Crystals of space group R-3m: calculated volume per atom and density

For 9 crystals of space group R-3m, the volume per atom and density were calculated with LDA, using SIESTA 5.4.2, and are summarised in the table.

```
crystal     volume per atom (Å³)  density (g/cm³)
BaSi2                       25.2             4.26
Sr2BrN                      23.0             4.86
Zn2Al3InO8                  10.0             5.40
CuO2                         9.2             5.77
InAlSb2                     25.1             6.38
In3Te4                      29.6             6.86
NaTlF2                      15.3             7.18
Cd4Te3Se                    25.2             7.51
NiAuS2                      16.2             8.19
```

No clear relation between the density and the volume per atom is found in this table. The relation used is density = mean atomic mass / volume per atom. In units of u and Å³, the quotient times 1.6605 gives the density in g/cm³. At the ends of the range of the volume per atom stand In3Te4 (29.6 Å³) and CuO2 (9.2 Å³).